### Point defects in crystals that contain zirconium compared by maximum shift of a host atom, defect formation energy and outward shift of the neighbours

The table lists maximum shift of a host atom, defect formation energy and outward shift of the neighbours for 11 point defects in crystals that contain zirconium, calculated with PBEsol in VASP 6.6.1.

```
crystal,crystal structure,defect,max. shift of a host atom (Å),defect formation energy (eV),mean outward shift of neighbours (Å)
ZrHfGe2O8,P422,"Zr-on-Ge antisite, cell of 24 atoms",0.18,-4.73,0.2
ZrCuSiP,P4/nmm,"P-on-Si antisite, cell of 32 atoms",0.03,-0.29,0.0
ZrHfCN,R-3m,"Hf-on-Zr antisite, cell of 32 atoms",0.03,-0.14,0.0
ZrHf2TiN4,P2/m,"Hf-on-Zr antisite, cell of 32 atoms",0.03,-0.10,0.0
ZrHfN2,R-3m,"Hf-on-Zr antisite, cell of 28 atoms",0.04,0.03,0.0
Zr3Hf3Al2N2,Amm2,"Al-on-Hf antisite (14-fold site), cell of 30 atoms",0.16,1.60,0.0
ZrHf,R-3m,"Hf vacancy, cell of 31 atoms",0.03,2.21,0.0
ZrTiH4,C2/m,"Ti vacancy, cell of 23 atoms",0.08,2.87,0.0
ZrTi2N3,P-3m1,"Zr vacancy, cell of 23 atoms",0.09,3.19,0.0
Ba2ZrTiO6,P4mm,"O vacancy (next to 1 Ti), cell of 29 atoms",0.40,5.60,0.4
ZrO2,C2/m,"O vacancy (site 2 of 4), cell of 35 atoms",0.14,6.50,0.0
```

Crystals that contain oxygen (3 in the table) average 0.24 Å in maximum shift of a host atom, while the others average 0.06 Å. Sorting by outward shift of the neighbours roughly sorts by maximum shift of a host atom as well, with larger maximum shifts of a host atom mostly among crystals of larger outward shift of the neighbours. All defects are neutral. Defect energies refer to exchange of atoms with the pure elements.